Data on crystals that contain germanium: net spin moment per atom and degree of spin polarisation near the Fermi level

The table below gives the net spin moment per atom and degree of spin polarisation near the Fermi level of 6 crystals that contain germanium, calculated with LDA in FLEUR. All crystal structures were relaxed beforehand with r2SCAN.

| crystal | net moment per atom (μB) | degree of spin polarisation (%) |
|---|---|---|
| NiRuGe (P4/nmm) | 0.10 | 9 |
| MnNi4Ge3 (Im-3m) | 0.44 | 18 |
| MnCoAuGe (F-43m) | 1.25 | 45 |
| MnCoRhGe (F-43m) | 1.25 | 46 |
| MnCoIrGe (F-43m) | 1.25 | 59 |
| MnCoPtGe (F-43m) | 1.26 | 50 |

The values of degree of spin polarisation near the Fermi level span the interval between NiRuGe, with 9 %, and MnCoIrGe, with 59 %. The net spin moments per atom and degrees of spin polarisation near the Fermi level broadly rise together: crystals with a larger net spin moment per atom mostly show a higher degree of spin polarisation near the Fermi level. Compare MnCoPtGe with MnCoIrGe: the net spin moment per atom is 1.26 μB for MnCoPtGe and 1.25 μB for MnCoIrGe, so larger for MnCoPtGe, whereas the degree of spin polarisation near the Fermi level of MnCoPtGe, 50 %, is lower than that of MnCoIrGe, 59 %.

It should be borne in mind that calculations such as these do not establish whether the crystals can be made. Several exist only on paper.